**Table of formation energy and mean nearest-neighbour distance for crystals of space group P-6m2 that contain selenium**

The table lists the formation energy and mean nearest-neighbour distance of 11 crystals of space group P-6m2 that contain selenium, calculated with r2SCAN+rVV10 in the unnamed code.

```
crystal      formation energy (eV/atom)  mean nearest-neighbour distance (Å)
NbW2MoSe4S4                       -0.89                               2.4855
TiNbW2Se4S4                       -0.99                               2.4926
TaNbW2Se4S4                       -0.95                               2.5004
TiMo3Se8                          -0.85                               2.5347
NbW2MoSe8                         -0.73                               2.5467
NbW3Se8                           -0.70                               2.5472
VAsSe4                            -0.30                               2.5780
ZnPbSe2                           -0.48                               2.5782
MgPbSe2                           -0.76                               2.6477
HgSnSe2                           -0.11                               2.6679
HgPbSe2                           -0.19                               2.6963
```

Crystals with a larger mean nearest-neighbour distance mostly have a higher formation energy as well. The tendency does not hold for MgPbSe2 and NbW3Se8. Although MgPbSe2 has the larger mean nearest-neighbour distance, 2.6477 Å against 2.5472 Å, its formation energy of -0.76 eV/atom is lower than the -0.70 eV/atom of NbW3Se8. Of all entries, HgPbSe2 has the largest mean nearest-neighbour distance (2.6963 Å). The smallest belongs to NbW2MoSe4S4 (2.4855 Å).